# Lattice parameter c and bulk modulus of crystals of space group P31m that contain sulfur

For 11 crystals of space group P31m that contain sulfur, the lattice parameter c and bulk modulus were calculated at the PET-OMAD-S level using UPET 0.3.1. The results are collected in the following table. Calculations of this kind do not show whether all of these crystals can be made. Some of them exist only on paper.

| crystal | c (Å) | bulk modulus (GPa) |
|---|---|---|
| Cd3Hg3Te2SeS3 | 7.08 | 48.9 |
| Cd6Se5S | 6.97 | 52.6 |
| Cd6TeSe2S3 | 6.97 | 52.9 |
| MgZn5Te3S3 | 6.76 | 54.4 |
| Zn3Hg3TeSe2S3 | 6.75 | 57.5 |
| Mg2Zn3CdSe3S3 | 6.65 | 58.3 |
| Cd6SeS5 | 6.77 | 58.9 |
| MgZn3Cd2Se3S3 | 6.69 | 59.0 |
| Zn6Te2SeS3 | 6.57 | 61.5 |
| AlGa2Ag3S6 | 6.74 | 82.3 |
| Al2GaAg3S6 | 6.74 | 83.3 |

The highest bulk modulus in the table belongs to Al2GaAg3S6, with 83.3 GPa. The lowest belongs to Cd3Hg3Te2SeS3, with 48.9 GPa. In general, the larger the lattice parameter c, the lower the bulk modulus, although the trend is not strict.

Compare AlGa2Ag3S6 and Mg2Zn3CdSe3S3: the lattice parameter c is 6.74 Å for AlGa2Ag3S6 and 6.65 Å for Mg2Zn3CdSe3S3, so AlGa2Ag3S6 has the larger lattice parameter c. Its bulk modulus, however, is higher: 82.3 GPa against 58.3 GPa. Compare MgZn5Te3S3 and Al2GaAg3S6. Their lattice parameters c are close (6.76 Å and 6.74 Å), while their bulk moduli are not (54.4 GPa and 83.3 GPa).